Here are 6 crystals that contain tin, each with its longitudinal speed of sound, maximum zone-centre phonon frequency without LO shift, elastic constant C11 and density. The numbers come from calculations with PET-OMat-S, run in UPET 0.3.1.

```
crystal    structure  longitudinal speed of sound (km/s)  max. phonon at Γ, no LO shift (cm⁻¹)  C11 (GPa)  density (g/cm³)
CsRbSnCl6      F-43m                                 2.2                                282.06       13.7            3.056
SnPb2SeS2     I4/mmm                                 3.4                                161.05       79.6            6.849
VGaSnC          P3m1                                 4.7                                749.92      127.4            6.036
LaRu3Sn2      P6/mmm                                 4.7                                255.19      175.6            9.257
Si4Ge5Sn       I-4m2                                 5.4                                387.54      129.7            4.222
MnSnO3           R3c                                 6.4                                627.87      265.9            5.981
```

At the top of the elastic constant C11 scale sits MnSnO3, with 265.9 GPa. At the bottom sits CsRbSnCl6, with 13.7 GPa. As a rule, the elastic constant C11 is higher where the longitudinal speed of sound is higher. The tendency does not hold for Si4Ge5Sn and LaRu3Sn2. Of the two, Si4Ge5Sn has the higher longitudinal speed of sound, at 5.4 km/s compared with 4.7 km/s. But its elastic constant C11 of 129.7 GPa is lower than the 175.6 GPa of LaRu3Sn2. Not all of these crystals are known to be makeable. Calculations of this kind cannot settle that, and some exist only on paper.